### Computed surface energy and mean nearest-neighbour distance of selected films that contain bismuth

The table lists the surface energy and mean nearest-neighbour distance of 10 films that contain bismuth, calculated with PBEsol in the unnamed code.

```
crystal	crystal structure	film	surface energy (J/m²)	mean nearest-neighbour distance (Å)
SrBiSbO6(11-20)	P312	8.2 Å	1.1	2.0314
ThBi2(100)	P4/nmm	11.3 Å	1.0	3.1796
SrBiClO2(100)	Cmcm	5.7 Å	0.8	2.3592
AlBiO3(11-20)	R3c	5.4 Å	0.8	1.8658
BaAgBi(11-20)	P6_3/mmc	4.9 Å	0.6	2.9489
Li4Ag2PbBi(11-20)	R3m	4.7 Å	0.6	2.7167
Ga2In2BiP3(010)	Cm	6.1 Å	0.6	2.4519
BiVO4(101)	I4_1/a	9.3 Å	0.4	1.7952
GaBi(110)	zinc blende	11.2 Å	0.4	2.7284
Bi2Sb2Te5S(010)	Cm	8.5 Å	0.3	2.7503
```

The mean nearest-neighbour distance shows no systematic dependence on the surface energy among these crystals. Among the entries, the highest surface energy belongs to SrBiSbO6(11-20), at 1.1 J/m², and the lowest to Bi2Sb2Te5S(010), at 0.3 J/m².